Listed are 8 crystals that contain oxygen with their band gap, density and effective electron mass, as calculated by PBE in VASP 6.6.1.

| crystal | band gap (eV) | density (g/cm³) | electron mass (mₑ) |
|---|---|---|---|
| YScSi2O7 (C2) | 4.61 | 3.7 | 2.1 |
| ZnWO4 (P2/c) | 2.84 | 7.6 | 1.3 |
| Mg2SiSnO6 (Cm) | 2.41 | 4.3 | 0.3 |
| K2TaSbO6 (Fm-3m) | 2.24 | 6.1 | 0.4 |
| Sc3Zn2InO8 (Cm) | 2.23 | 4.7 | 0.3 |
| Zn3AlGa2In3O12 (Cm) | 1.31 | 5.9 | 0.2 |
| SrTi2SnO6 (P4mm) | 1.19 | 4.9 | 0.9 |
| Sr7CaSn8O24 (Pm-3m) | 1.01 | 6.0 | 0.2 |

The effective electron mass and the band gap tend to rise together, with a larger effective electron mass usually accompanied by a larger band gap. One departure from this is found for SrTi2SnO6 compared with Mg2SiSnO6. The effective electron mass is larger for SrTi2SnO6 (0.9 mₑ against 0.3 mₑ), but the band gap is smaller (1.19 eV against 2.41 eV).

Band gaps from PBE usually fall below the measured values.